We calculate the distance to the site's neighbours, substitution energy, maximum gap near the Fermi level and change in volume per atom of 8 point defects in crystals that contain rubidium with PBE, using GPAW, and collect the results in the table below.

```
crystal,crystal structure,defect,mean distance to neighbours (Å),substitution energy (eV),max. gap near the Fermi level (eV),change in volume (%)
RbF,rock salt,"K-doped, cell of 32 atoms",2.792,-0.07,5.519,-0.9
CsRbCl2,P4/mmm,"Ba-doped, +2% biaxial strain in the (001) plane, cell of 32 atoms",3.325,1.05,4.589,1.1
RbCl,R-3m,"S-doped, +1% biaxial strain in the (111) plane, cell of 32 atoms",3.498,3.42,3.658,0.3
RbI,CsCl type,"Se-doped, cell of 32 atoms",3.805,2.48,2.827,-1.0
RbKH2,R-3m,"Ba-doped, cell of 28 atoms",2.764,0.34,2.733,1.2
RbLi2H3,P-3m1,"Zn-doped, cell of 24 atoms",2.198,1.69,1.988,9.6
Rb2PbO3,Cmc2_1,"Sn-doped, cell of 36 atoms",2.079,-2.16,1.389,-1.0
RbGa3,I-4m2,"Si-doped, cell of 24 atoms",2.542,0.71,0.218,0.2
```

The distance to the site's neighbours ranges from 2.079 Å for Sn-doped Rb2PbO3 to 3.805 Å for Se-doped RbI. A larger maximum gap near the Fermi level largely goes together with a larger distance to the site's neighbours, though not for every pair of crystals. K-doped RbF departs from this trend: its maximum gap near the Fermi level is larger than that of Se-doped RbI (5.519 eV against 2.827 eV), yet its distance to the site's neighbours is smaller (2.792 Å against 3.805 Å). We treat the defects as neutral and take the pure elements as the reservoirs for exchanged atoms.